## Data brief on crystals of 5 elements: band gap, formation energy, volume per atom and density

This brief covers 21 crystals of 5 elements. The band gap, formation energy, volume per atom and density in the table come from my PBEsol calculations in Quantum ESPRESSO 7.5.

```
crystal,structure,band gap (eV),formation energy (eV/atom),volume per atom (Å³),density (g/cm³)
BaSrHf2Pt4Bi4,R3m,0.000,-0.7157,26.0,11.68
ZrHfCo4Si3Ge,Amm2,0.000,-0.7610,13.3,8.29
Hf4Si4P2ICl,I4mm,0.000,-0.7944,17.7,8.23
ZnCdWMoO8,P2,2.470,-1.8655,11.7,6.95
ZrSiGePbO8,I-4,1.425,-2.2313,10.5,6.92
AlGa2InBi2As2,Pm,0.000,-0.0724,28.4,6.21
Ba2Ca2Zn3HgO8,P4/mmm,0.000,-1.9451,15.0,6.10
Sc2GeSnSb2Te8,C222,0.000,-0.4168,30.3,6.04
KSrNbBiO6,F-43m,0.000,-2.1603,14.4,6.03
Y4Sc2GaInN8,Cm,0.721,-1.3817,12.8,6.01
Zn2Al2GaInO8,C2/m,2.472,-2.1751,10.5,5.63
SrMgHfTiO6,Pmm2,2.674,-3.1205,13.0,5.53
NaLiVBiO6,R3,1.117,-1.7232,11.9,5.39
AlGaIn2Sb2As2,Cm,0.000,-0.1510,28.4,5.26
AlIn4SbAs3P,P1,0.167,-0.2107,27.5,5.22
ZrHfSi3GeN8,Pm,2.223,-0.9926,12.4,5.14
Al2GaSb3As4P2,Cm,0.000,-0.1009,23.6,4.99
Zr2HfTiS2O6,C2,1.325,-2.7039,16.3,4.82
AlGaInB5N8,Pm,2.551,-0.6327,8.2,4.78
CsRbInAgBr6,F-43m,0.000,-1.2723,32.2,4.74
YInMoGeS8,I-4m2,0.000,-0.5914,23.8,3.65
```

In this table, the density and the band gap show no clear relation. The density hardly differs between AlIn4SbAs3P (5.22 g/cm³) and ZrHfSi3GeN8 (5.14 g/cm³), while the band gap does, at 0.167 eV against 2.223 eV. These calculations do not show whether every one of these crystals can be made, and some exist only on paper.